Films with (001) faces: density of states near the Fermi level and work function

Below are LDA results for 13 films with (001) faces. The calculations were run in Quantum ESPRESSO and give the density of states near the Fermi level and work function of each crystal. All calculations start from structures that PBE had already relaxed.

\begin{tabular}{lrrrr}
\hline
crystal & crystal structure & film & DOS within 0.2 eV of the Fermi level (states/eV per atom) & work function (eV) \\
\hline
ZrC(001) & rock salt & 4.7 Å & 0.107 & 3.5 \\
YScP2(001) & – & 11 Å, Y at the surface & 0.139 & 4.2 \\
HfC(001) & rock salt & 7.0 Å & 0.170 & 4.2 \\
Li2Ni3H5(001) & – & 9 Å, Li at the surface & 0.309 & 3.2 \\
Ta2NbC3(001) & I4/mmm & 20.2 Å & 0.313 & 4.1 \\
Zr2HfN3(001) & I4/mmm & 13.7 Å & 0.333 & 2.5 \\
TaWMoSi6(001) & – & 10 Å, Ta at the surface & 0.455 & 5.1 \\
NbWMoSi6(001) & – & 10 Å, Nb at the surface & 0.488 & 4.9 \\
InCuHg2P2(001) & – & 7 Å, Hg at the surface & 0.500 & 5.3 \\
Te(001) & Pm-3m & 16.0 Å & 0.632 & 4.9 \\
Mo(001) & bcc & 7.9 Å & 1.408 & 4.3 \\
Ni2Pt3(001) & – & 10 Å, Ni at the surface & 1.737 & 5.0 \\
Pt3Rh2(001) & – & 10 Å, Rh at the surface & 2.122 & 5.5 \\
\hline
\end{tabular}

Crystals with a higher density of states near the Fermi level tend to have a larger work function. The trend is not strict. Zr2HfN3(001) and YScP2(001) run against this trend. Zr2HfN3(001) has the higher density of states near the Fermi level (0.333 states/eV per atom against 0.139 states/eV per atom). Yet its work function is smaller, at 2.5 eV against 4.2 eV.

3 crystals in the table contain carbon. Their mean density of states near the Fermi level is 0.197 states/eV per atom. The remaining crystals average 0.812 states/eV per atom. The density of states near the Fermi level of Pt3Rh2(001) is the highest in this set, at 2.122 states/eV per atom. At the other end, ZrC(001) has a density of states near the Fermi level of 0.107 states/eV per atom.